Calculations with EAM, performed in LAMMPS, provide the minimum optical phonon frequency and mean nearest-neighbour distance of the 13 crystals of three elements tabulated below.

```json
[
  {"crystal": "Ti7Al4Ag3 (P4mm)", "min. optical phonon at Γ (cm⁻¹)": 25.48, "mean nearest-neighbour distance (Å)": 2.8716},
  {"crystal": "CoCuPd (P-3m1)", "min. optical phonon at Γ (cm⁻¹)": 45.39, "mean nearest-neighbour distance (Å)": 2.5865},
  {"crystal": "TiTaAl4 (F222)", "min. optical phonon at Γ (cm⁻¹)": 47.23, "mean nearest-neighbour distance (Å)": 2.7931},
  {"crystal": "ZrCu6W (Pmm2)", "min. optical phonon at Γ (cm⁻¹)": 61.81, "mean nearest-neighbour distance (Å)": 2.5389},
  {"crystal": "Fe6CoPt5 (P4/mmm)", "min. optical phonon at Γ (cm⁻¹)": 64.61, "mean nearest-neighbour distance (Å)": 2.5692},
  {"crystal": "Fe2PdPt (P3m1)", "min. optical phonon at Γ (cm⁻¹)": 64.70, "mean nearest-neighbour distance (Å)": 2.5555},
  {"crystal": "Co3Ni3Pd2 (Pm)", "min. optical phonon at Γ (cm⁻¹)": 72.70, "mean nearest-neighbour distance (Å)": 2.5218},
  {"crystal": "FeNi5Pt2 (P4/mmm)", "min. optical phonon at Γ (cm⁻¹)": 72.79, "mean nearest-neighbour distance (Å)": 2.5300},
  {"crystal": "Fe3CoPt3 (Cm)", "min. optical phonon at Γ (cm⁻¹)": 76.57, "mean nearest-neighbour distance (Å)": 2.5090},
  {"crystal": "FeNi6Pt (Cmcm)", "min. optical phonon at Γ (cm⁻¹)": 80.64, "mean nearest-neighbour distance (Å)": 2.4711},
  {"crystal": "TiTaNi4 (F-43m)", "min. optical phonon at Γ (cm⁻¹)": 83.10, "mean nearest-neighbour distance (Å)": 2.5110},
  {"crystal": "Cu4AgPt (Cm)", "min. optical phonon at Γ (cm⁻¹)": 95.57, "mean nearest-neighbour distance (Å)": 2.5725},
  {"crystal": "FeNi2Pt (Heusler)", "min. optical phonon at Γ (cm⁻¹)": 189.45, "mean nearest-neighbour distance (Å)": 2.4636}
]
```

In general, the mean nearest-neighbour distance is smaller where the minimum optical phonon frequency is higher. Against this tendency, Cu4AgPt has a higher minimum optical phonon frequency than Co3Ni3Pd2 (95.57 cm⁻¹ and 72.70 cm⁻¹) but a larger mean nearest-neighbour distance (2.5725 Å and 2.5218 Å). Averaged over the 5 crystals that contain nickel, the minimum optical phonon frequency is 99.74 cm⁻¹. The average for the other crystals is 60.17 cm⁻¹.